# Crystals of four elements compared by minimum direct gaps

The table below gives the calculated minimum direct gaps of 6 crystals of four elements, obtained with vdW-DF-C09 in SIESTA 5.4.2. All structures were relaxed with r2SCAN+rVV10 before these calculations. The mean atomic mass column is derived from the formula and is not a result of the runs.

```json
[
  {"crystal": "GaBPN", "structure": "Pmm2", "minimum direct gap (eV)": 0.156, "mean atomic mass (u)": 31.38},
  {"crystal": "Ca2GeSnF8", "structure": "P4mm", "minimum direct gap (eV)": 3.787, "mean atomic mass (u)": 35.29},
  {"crystal": "Sr2GeSnF8", "structure": "P4mm", "minimum direct gap (eV)": 3.715, "mean atomic mass (u)": 43.21},
  {"crystal": "Ba2GeSnF8", "structure": "P4mm", "minimum direct gap (eV)": 3.551, "mean atomic mass (u)": 51.50},
  {"crystal": "ScGe2BiTe5", "structure": "P3m1", "minimum direct gap (eV)": 0.707, "mean atomic mass (u)": 115.24},
  {"crystal": "GeBiSbTe4", "structure": "R3m", "minimum direct gap (eV)": 0.590, "mean atomic mass (u)": 130.54}
]
```

Of these crystals, Ca2GeSnF8 has the largest minimum direct gap, at 3.787 eV, whilst GaBPN has the smallest minimum direct gap, at 0.156 eV. The values give no clear sign that minimum direct gap and mean atomic mass are connected in this set. Down the group the minimum direct gap drops steadily: Ca2GeSnF8 3.787 eV, Sr2GeSnF8 3.715 eV, Ba2GeSnF8 3.551 eV.